A table of point defects in crystals that contain magnesium with their gap between filled and empty levels, maximum atomic spin moment and change in volume per atom

In this exercise we examine 9 point defects in crystals that contain magnesium. The table reports their gap between filled and empty levels, maximum atomic spin moment and change in volume per atom, each calculated with r2SCAN as implemented in the unnamed code.

```
crystal,crystal structure,defect,gap between filled and empty levels (eV),max. spin moment of an atom (μB),change in volume (%)
MgVO2,C2/m,"Sr-doped, cell of 32 atoms",1.33,2.3,5.00
MgO2,Pa-3,"Br-doped, cell of 48 atoms",1.96,0.6,4.40
Mg2InCuS4,I-42m,"Bi-doped, cell of 32 atoms",0.00,0.2,2.90
Mg2CdSe3,Cc,5.56% As,0.44,0.4,0.30
MgZnSe2,P3m1,"As-doped, cell of 36 atoms",0.00,0.2,0.09
MgWO4,P2/c,12.5% Cu,0.88,0.7,-0.07
Mg3WN4,Pmn2_1,"V-doped, cell of 32 atoms",0.09,0.2,-0.89
MgCdSn2O6,R3,"Al-doped, cell of 40 atoms",0.00,0.1,-2.05
MgGeN2,Pna2_1,"B-doped, cell of 32 atoms",0.25,0.3,-3.09
```

A larger maximum atomic spin moment is generally accompanied by a larger gap between filled and empty levels in this table. Consider, as a counterexample, Sr-doped MgVO2 and Br-doped MgO2. The maximum atomic spin moment is 2.3 μB for Sr-doped MgVO2 and 0.6 μB for Br-doped MgO2, whereas the gap between filled and empty levels is 1.33 eV and 1.96 eV, so the gap between filled and empty levels of Sr-doped MgVO2 is smaller despite its larger maximum atomic spin moment. The 4 crystals that contain oxygen have a mean maximum atomic spin moment of 0.9 μB, the others one of 0.3 μB.